Using VASP with r2SCAN+rVV10, we computed the work function and density of states near the Fermi level of 7 films with (101) faces. The table gives the values. All calculations started from structures that had been relaxed with r2SCAN.

| crystal | crystal structure | film | work function (eV) | DOS within 0.2 eV of the Fermi level (states/eV per atom) |
|---|---|---|---|---|
| Cd(101) | I4/mmm | 13.9 Å | 4.3 | 0.388 |
| RhPb2(101) | I4/mcm | 11.0 Å | 4.1 | 0.590 |
| Cr2In(101) | I4/mmm | 8.6 Å | 3.8 | 0.656 |
| ZrH(101) | P4_2/mmc | 10.8 Å | 4.0 | 0.664 |
| BaRu2As2(101) | I4/mmm | 7.8 Å | 4.2 | 0.786 |
| BaRh2As2(101) | I4/mmm | 3.8 Å | 4.4 | 1.083 |
| Zr2Fe(101) | I4/mcm | 10.4 Å | 3.9 | 1.093 |

The work function did not follow the density of states near the Fermi level in any clear way here. Of the crystals in the table, BaRh2As2(101) had the largest work function (4.4 eV) and Cr2In(101) the smallest work function (3.8 eV).